### Calculated values: formation energy, volume per atom and density of crystals of space group C2

All values below are calculated results, not measurements: formation energy, volume per atom and density of 15 crystals of space group C2, obtained with PET-OMAD-S using UPET.

```
crystal         formation energy (eV/atom)  volume per atom (Å³)  density (g/cm³)
YScN2                                −1.93                 12.75            5.272
ZrHf2CN2                             −1.70                 11.80           11.449
ZrHfTi2Nb2N6                         −1.69                 10.51            8.361
Zr2HfCN2                             −1.69                 11.95            9.284
TaNbN2                               −1.29                 10.67           11.746
Mg3ZnSe2S2                           −1.16                 23.36            3.201
YScAl2In2N6                          −0.92                 11.27            6.160
Zr2SiGe3                             −0.64                 17.29            6.857
NbW2CN2                              −0.63                 10.34           13.402
CdHgSnSe2S2                          −0.36                 27.16            5.710
Sc2Ta2AlGa3Si4                       −0.36                 15.93            6.954
Al3Ga3In2As6N2                       −0.30                 20.56            5.034
AlIn4SbAs2P2                         −0.21                 26.90            5.061
Ga2In2SbAs2P                         −0.21                 25.94            5.375
Al3Ga2Sb5                            −0.12                 28.89            4.766
```

Sorting by volume per atom roughly sorts by formation energy as well, with a larger volume per atom usually meaning a higher formation energy. YScN2 and NbW2CN2 do not fit the tendency. The volume per atom of YScN2 is larger (12.75 Å³ against 10.34 Å³), while its formation energy is lower (−1.93 eV/atom against −0.63 eV/atom).